Consider the 8 crystals of the CdI2 type that contain carbon in the table below, whose volume per atom and density have been obtained from PBE calculations run in VASP 6.6.1. The mean atomic mass in the table is not a result of the calculations but follows directly from the formula.

```
crystal	mean atomic mass (u)	volume per atom (Å³)	density (g/cm³)
W2C	127	12.67	16.6
Ta2C	125	13.98	14.8
In2C	81	18.37	7.3
CsC2	52	13.89	6.3
Si2C	23	10.78	3.5
MgC2	16	8.47	3.2
CO2	15	8.03	3.0
Al2C	22	12.36	3.0
```

As a rule, though not without exceptions, a higher density goes together with a higher mean atomic mass in this table. One exception is MgC2 compared with Al2C. Its density of 3.2 g/cm³ exceeds the 3.0 g/cm³ of Al2C, while its mean atomic mass of 16 u is lower than the 22 u of Al2C. Although the atoms of Al2C are heavier, it is the less dense of the two, because those atoms take up more room: the volume per atom is 12.36 Å³ for Al2C, against 8.47 Å³ for MgC2. Since density is mean atomic mass divided by volume per atom, the larger volume outweighs the larger mass.